Table of band gaps for crystals that contain bismuth

Using BLYP as implemented in SIESTA, the band gaps of 11 crystals that contain bismuth were calculated. The results are shown below. The calculations start from structures that had been relaxed beforehand with PBEsol. The mean atomic mass is included for comparison. It follows from the formula and was not calculated.

```
crystal,structure,mean atomic mass (u),band gap (eV)
Cu6BiSbTe8,Amm2,108.3,0.00
ZnAlCu12Bi2,P-6m2,79.6,0.00
InAgBi,Imm2,143.9,0.00
BiP3Te4Se2,Imm2,97.0,0.00
LaScRuBiO6,R3,59.0,0.00
AlBiO4,P-42_1m,50.0,0.49
LaScFeBiO6,R3,54.5,0.85
NaSn2BiO6,Cmm2,56.5,1.11
Li2NbBiO6,R-3,41.2,1.35
NaTi2BiO6,P4mm,42.4,2.44
LaScAlBiO6,R3,51.6,2.70
```

Taken as a whole, the table shows a tendency for the mean atomic mass to be lower in crystals whose band gap is larger. For NaSn2BiO6 (band gap 1.11 eV, mean atomic mass 56.5 u) and AlBiO4 (band gap 0.49 eV, mean atomic mass 50.0 u), the tendency fails: the larger band gap belongs to NaSn2BiO6, yet its mean atomic mass is higher. The 7 crystals that contain oxygen have a mean band gap of 1.28 eV, and the others one of 0.00 eV.